The table below covers 7 crystals that contain barium. The effective electron mass, minimum direct gap and effective hole mass in it were calculated with SCAN, using VASP 6.6.1. One thing to keep in mind: the structures were relaxed beforehand with a different method, PBEsol. Calculations of this kind do not show whether all of these crystals can be made, and some of them exist only on paper.

<table>
<tr><th>crystal</th><th>structure</th><th>electron mass (mₑ)</th><th>minimum direct gap (eV)</th><th>hole mass (mₑ)</th></tr>
<tr><td>BaGe3SnO9</td><td>P-6c2</td><td>0.381</td><td>3.6</td><td>4.445</td></tr>
<tr><td>Ba2GePbF12</td><td>C2/m</td><td>1.348</td><td>3.9</td><td>3.284</td></tr>
<tr><td>BaPbCl6</td><td>R-3m</td><td>0.246</td><td>0.7</td><td>1.587</td></tr>
<tr><td>BaI2</td><td>Pnma</td><td>0.547</td><td>3.7</td><td>0.882</td></tr>
<tr><td>Ba2TiPbO6</td><td>P4/mmm</td><td>0.287</td><td>1.4</td><td>1.262</td></tr>
<tr><td>BaCa2Sn3O9</td><td>P4/mmm</td><td>0.227</td><td>3.0</td><td>1.440</td></tr>
<tr><td>Ba2TaAlO6</td><td>Fm-3m</td><td>0.882</td><td>4.0</td><td>1.151</td></tr>
</table>

For effective electron mass, the two ends are Ba2GePbF12 at 1.348 mₑ and BaCa2Sn3O9 at 0.227 mₑ. So minimum direct gap and effective electron mass tend to rise together, and a larger minimum direct gap generally means a larger effective electron mass. Not every crystal fits, though. BaCa2Sn3O9 has a minimum direct gap of 3.0 eV against 0.7 eV for BaPbCl6, but its effective electron mass, at 0.227 mₑ, is smaller than the 0.246 mₑ of BaPbCl6.